### Results for crystals that contain aluminium: shear modulus and Poisson's ratio

The shear modulus and Poisson's ratio of 12 crystals that contain aluminium are listed below. They were computed with UPET, using PET-MAD-S 1.6.

| crystal | structure | shear modulus (GPa) | Poisson's ratio |
|---|---|---|---|
| Th3AlGa2Rh3 | Amm2 | 39 | 0.343 |
| Al2Ga2SbAsP2 | Pm | 39 | 0.258 |
| Al5In2AsP6 | Cm | 40 | 0.265 |
| Al2CS | R-3m | 118 | 0.175 |
| YScAlN3 | P3m1 | 122 | 0.236 |
| Sc3Al2InN6 | Cm | 81 | 0.295 |
| Hf3TiAl2C2 | P3m1 | 113 | 0.167 |
| Ti3Nb2Al3 | P6_3/mcm | 56 | 0.294 |
| TiAlN2 | R3m | 103 | 0.276 |
| AlRu | CsCl type | 108 | 0.272 |
| Al3CuRu2 | P4/mmm | 102 | 0.247 |
| Al5AgTe8 | F-43m | 20 | 0.342 |

The Poisson's ratio of Th3AlGa2Rh3 is 0.343, the highest in the table. The Poisson's ratio of Hf3TiAl2C2 is 0.167, the lowest. As a tendency, the shear modulus is lower in crystals whose Poisson's ratio is higher. This does not hold for every pair. Sc3Al2InN6 and Al2Ga2SbAsP2 go against this tendency. The Poisson's ratio of Sc3Al2InN6 is higher, 0.295 against 0.258. Yet its shear modulus is higher, 81 GPa against 39 GPa.